Here we collect the minimum direct gap, mean nearest-neighbour distance, effective electron mass and formation energy of 9 crystals that contain scandium. The values come from calculations with PBE, run in VASP 6.6.1.

| crystal | minimum direct gap (eV) | mean nearest-neighbour distance (Å) | electron mass (mₑ) | formation energy (eV/atom) |
|---|---|---|---|---|
| La3ScO6 (Cm) | 3.20 | 2.22 | 0.76 | -3.42 |
| LaScTa2O8 (I-4) | 3.87 | 1.97 | 3.14 | -3.14 |
| ScGaSi2O7 (C2) | 3.99 | 1.71 | 0.62 | -2.73 |
| ScTaGe2O6 (Fm-3m) | 1.62 | 2.16 | 0.29 | -2.00 |
| CaSc2S4 (spinel) | 1.96 | 2.62 | 0.65 | -1.92 |
| ScN (zinc blende) | 2.42 | 2.12 | 0.84 | -1.61 |
| YScAlN3 (Pm) | 0.67 | 2.15 | 0.35 | -1.43 |
| YSc3Al4N8 (R-3m) | 0.73 | 2.14 | 0.36 | -1.41 |
| YSc2In2N5 (C2/m) | 1.51 | 2.29 | 0.49 | -0.95 |

The formation energy tends to fall as the minimum direct gap rises. When the minimum direct gap is larger, the formation energy is mostly lower. An exception is ScGaSi2O7. Its minimum direct gap of 3.99 eV is larger than the 3.20 eV of La3ScO6. Its formation energy of -2.73 eV/atom is higher than the -3.42 eV/atom of La3ScO6. ScGaSi2O7 has the largest minimum direct gap in the table, 3.99 eV. YScAlN3 has the smallest, 0.67 eV.